### Transverse speed of sound, density and formation energy in a set of crystals that contain indium

The transverse speed of sound, density and formation energy tabulated here were calculated for 10 crystals that contain indium. The calculations used PET-OMAD-S+D3(BJ) and were run in UPET.

\begin{tabular}{lrrr}
\hline
crystal & transverse speed of sound (km/s) & density (g/cm³) & formation energy (eV/atom) \\
\hline
InCuTe2 (I-42d) & 1.681 & 6.3 & -0.1158 \\
Sc5GaIn2N8 (Cm) & 4.637 & 6.0 & -1.3759 \\
In6Sb2As3P (P31m) & 1.962 & 5.7 & -0.0710 \\
Ga2In3As5 (Imm2) & 2.226 & 5.7 & -0.1716 \\
Ga4In4As7P (Pm) & 2.327 & 5.5 & -0.1880 \\
Al2In5SbAs6 (Imm2) & 2.174 & 5.4 & -0.1503 \\
In2Cu2SeS3 (C2) & 1.992 & 5.3 & -0.4951 \\
ScAl4GaIn2N8 (Cm) & 3.913 & 4.9 & -1.0220 \\
Al5Ga3In4As6P6 (P1) & 2.753 & 4.4 & -0.2760 \\
ScAl4InN6 (Cm) & 4.402 & 4.2 & -1.3091 \\
\hline
\end{tabular}

Taken as a whole, the table suggests that a lower formation energy usually accompanies a higher transverse speed of sound. An exception is Ga2In3As5 compared with In2Cu2SeS3: although the transverse speed of sound of Ga2In3As5 is higher (2.226 km/s against 1.992 km/s), its formation energy is higher (-0.1716 eV/atom against -0.4951 eV/atom). The 3 crystals that contain scandium have a mean transverse speed of sound of 4.317 km/s, against 2.159 km/s for the rest. At 4.637 km/s, the transverse speed of sound of Sc5GaIn2N8 exceeds that of every other entry, and at 1.681 km/s, the transverse speed of sound of InCuTe2 is below all the rest.